**Density and Young's modulus for a set of crystals of space group P4_2/mmc**

The table below lists the density and Young's modulus of 7 crystals of space group P4_2/mmc, all calculated with MACE-MPA-0 in MACE.

```
crystal     density (g/cm³)  Young's modulus (GPa)
CuSe                    5.6                  26.97
LaTiAlPbO6              7.2                 256.30
CuS                     4.4                  24.44
BaSrHfTiO6              6.7                 252.74
Ni2AuSn                12.1                  89.45
VMn2Al                  6.3                 264.06
CuO                     5.9                  75.20
```

- As a rough rule in this table, the density is higher for crystals whose Young's modulus is higher, although not every pair follows it.
- This does not hold for VMn2Al and Ni2AuSn: the Young's modulus of VMn2Al is higher (264.06 GPa compared with 89.45 GPa), but its density is lower, 6.3 g/cm³ against 12.1 g/cm³.
- The mean density is 5.3 g/cm³ over the 3 crystals that contain copper and 8.1 g/cm³ over the others.